We take 14 films with (010) faces that contain sulfur and compare their minimum direct gap and ionisation energy, calculated with HSE06@PBE using GPAW. Structure relaxation was done first, with PBEsol, and the values here build on those structures.

```
crystal,crystal structure,film,minimum direct gap (eV),ionisation energy (eV)
Pb2TeS(010),C2/m,17.6 Å,1.2,4.9
Ge3Te2S(010),Cm,8.1 Å,1.2,5.0
GeSnS2(010),Cm,7.8 Å,1.4,5.0
SrSnS3(010),Pnma,7.7 Å,1.9,6.1
AlGaS3(010),C2/m,7.2 Å,2.1,6.0
AgBi2S3Cl(010),P2_1/m,9.9 Å,2.2,5.9
Na2In3AgS6(010),C2/m,17.0 Å,2.2,5.6
GaAgSeS(010),Cc,12.3 Å,2.3,6.5
CaZrS3(010),Pnma,7.4 Å,2.4,5.9
BaSnS2(010),P2_1/c,18.0 Å,2.4,4.1
LiGaS2(010),Pna2_1,7.9 Å,4.0,7.1
Mg3Se2S(010),Cmc2_1,3.6 Å,4.2,6.9
K4C4S3N4O(010),–,"13 Å, O at the surface",5.3,6.4
SrSO3(010),P2_1/m,15.7 Å,5.5,6.8
```

The ionisation energy spans from BaSnS2(010), at 4.1 eV, to LiGaS2(010), at 7.1 eV. A larger minimum direct gap usually comes with a higher ionisation energy here, with some exceptions. Take BaSnS2(010) and SrSnS3(010): the minimum direct gap is larger for BaSnS2(010) (2.4 eV against 1.9 eV), but the ionisation energy is lower (4.1 eV against 6.1 eV). The mean ionisation energy is 5.1 eV for the 3 crystals that contain tin and 6.1 eV for all the others.